### Table of effective hole mass and density for crystals of space group I-4m2

The table below gives the effective hole mass and density for 17 crystals of space group I-4m2, all of them calculated with PBEsol in CP2K 2026.2.

| crystal | hole mass (mₑ) | density (g/cm³) |
|---|---|---|
| Al2InAsP2 | 0.230 | 3.642 |
| HfTiSi2S8 | 0.952 | 3.796 |
| AlGa2P2N | 0.237 | 3.899 |
| AlGa2AsP2 | 0.200 | 3.921 |
| Al2GaSbAs2 | 0.133 | 4.296 |
| GaB2PN2 | 0.330 | 4.317 |
| LaNbSiGeO8 | 1.218 | 5.160 |
| Zn5TeSe4 | 0.200 | 5.347 |
| YTaSi2O8 | 2.304 | 5.697 |
| NbSi2BiO8 | 0.544 | 5.715 |
| YTaSiGeO8 | 2.328 | 5.990 |
| HfSi2SnO8 | 2.145 | 6.097 |
| Lu2H2C | 0.471 | 6.325 |
| YTaO4 | 2.727 | 6.373 |
| HfSiGeSnO8 | 2.116 | 6.410 |
| HfTiO4 | 2.511 | 6.436 |
| Hf2SiSnO8 | 3.096 | 7.357 |

The effective hole mass ranges from 0.133 mₑ for Al2GaSbAs2 to 3.096 mₑ for Hf2SiSnO8. On the whole, the density rises with the effective hole mass: where the effective hole mass is larger, the density is mostly higher too. This does not hold for HfTiSi2S8 and Zn5TeSe4. Although HfTiSi2S8 has the larger effective hole mass (0.952 mₑ against 0.200 mₑ), its density (3.796 g/cm³) is lower than that of Zn5TeSe4 (5.347 g/cm³).

Calculations of this kind do not show whether all of these crystals can be made, and some of them exist only on paper.